The following table gives the calculated band gaps of 10 crystals that contain calcium. The calculations were carried out with PBEsol in Quantum ESPRESSO. The geometries had been obtained in advance by relaxation with PBE. It should be borne in mind that the mean atomic mass is determined by the chemical formula alone and was not calculated.

| crystal | mean atomic mass (u) | band gap (eV) |
|---|---|---|
| Ca2CuSbO4 (P4/mmm) | 41.2 | 0.000 |
| Ca2NbFeO6 (P4/mmm) | 32.5 | 0.000 |
| CaAu5 (F-43m) | 170.8 | 0.000 |
| SrCaCu2Se4 (P4/mmm) | 71.3 | 0.000 |
| Ca2VRhO6 (P4/mmm) | 33.0 | 0.000 |
| Sr3CaSe4 (Cmmm) | 77.4 | 2.101 |
| CaZr2PbO6 (P4/mmm) | 52.6 | 2.794 |
| SrCa2Zr3O9 (P4/mmm) | 39.0 | 3.233 |
| Sr7CaZr8O24 (Pm-3m) | 44.2 | 3.244 |
| BaCaHf2O6 (P4/mmm) | 63.0 | 3.635 |

The mean band gap is 3.090 eV among the 3 crystals that contain zirconium and 0.819 eV among the remaining ones. For these crystals, knowledge of the band gap gives no clear indication of the mean atomic mass.